For 15 crystals of three elements, the band gap and mean nearest-neighbour distance were calculated with optB88-vdW, using SIESTA. The results are given in the table below. Unlike the other columns, the mean atomic mass comes from the formula alone, not from the calculations.

```json
[
  {"crystal": "Y4Bi3Sb (Pm-3m)", "band gap (eV)": 0.0, "mean atomic mass (u)": 138.0, "mean nearest-neighbour distance (Å)": 3.1396},
  {"crystal": "Ba3AgN (P6_3/mmc)", "band gap (eV)": 0.0, "mean atomic mass (u)": 106.8, "mean nearest-neighbour distance (Å)": 2.9006},
  {"crystal": "NaBiS2 (R-3m)", "band gap (eV)": 1.5, "mean atomic mass (u)": 74.0, "mean nearest-neighbour distance (Å)": 2.8951},
  {"crystal": "TaAl2Ni (I4/mmm)", "band gap (eV)": 0.0, "mean atomic mass (u)": 73.4, "mean nearest-neighbour distance (Å)": 2.7556},
  {"crystal": "ZnCdTe2 (P-4m2)", "band gap (eV)": 0.8, "mean atomic mass (u)": 108.2, "mean nearest-neighbour distance (Å)": 2.7167},
  {"crystal": "Zr4Se3S5 (Pm)", "band gap (eV)": 0.2, "mean atomic mass (u)": 63.5, "mean nearest-neighbour distance (Å)": 2.5681},
  {"crystal": "TiAlNi2 (Heusler)", "band gap (eV)": 0.0, "mean atomic mass (u)": 48.1, "mean nearest-neighbour distance (Å)": 2.5488},
  {"crystal": "NbRuP (half-Heusler)", "band gap (eV)": 0.3, "mean atomic mass (u)": 75.0, "mean nearest-neighbour distance (Å)": 2.5395},
  {"crystal": "W2Se3S (Pmm2)", "band gap (eV)": 0.8, "mean atomic mass (u)": 106.1, "mean nearest-neighbour distance (Å)": 2.5291},
  {"crystal": "NbAl2Ni9 (P4/mmm)", "band gap (eV)": 0.0, "mean atomic mass (u)": 56.3, "mean nearest-neighbour distance (Å)": 2.5272},
  {"crystal": "Li6SeS2 (I4/mmm)", "band gap (eV)": 3.4, "mean atomic mass (u)": 20.5, "mean nearest-neighbour distance (Å)": 2.5190},
  {"crystal": "NiIrGe (Pmn2_1)", "band gap (eV)": 0.0, "mean atomic mass (u)": 107.8, "mean nearest-neighbour distance (Å)": 2.4628},
  {"crystal": "LaHO (Fddd)", "band gap (eV)": 2.2, "mean atomic mass (u)": 52.0, "mean nearest-neighbour distance (Å)": 2.3979},
  {"crystal": "CoNiSi4 (P4/mmm)", "band gap (eV)": 0.0, "mean atomic mass (u)": 38.3, "mean nearest-neighbour distance (Å)": 2.3425},
  {"crystal": "LiAlO2 (P4_12_12)", "band gap (eV)": 4.6, "mean atomic mass (u)": 16.5, "mean nearest-neighbour distance (Å)": 1.8256}
]
```

In most cases, a higher mean atomic mass goes together with a larger mean nearest-neighbour distance. Comparing NiIrGe with Zr4Se3S5 shows an exception. The mean atomic mass of NiIrGe is higher (107.8 u against 63.5 u), while its mean nearest-neighbour distance is smaller (2.4628 Å against 2.5681 Å).

A further exception appears for W2Se3S and TaAl2Ni. Although the mean atomic mass of W2Se3S (106.1 u) is higher than that of TaAl2Ni (73.4 u), the mean nearest-neighbour distance of W2Se3S, 2.5291 Å, is smaller than the 2.7556 Å found for TaAl2Ni. At the upper end of the mean nearest-neighbour distance values is Y4Bi3Sb, with 3.1396 Å. At the lower end is LiAlO2, with 1.8256 Å.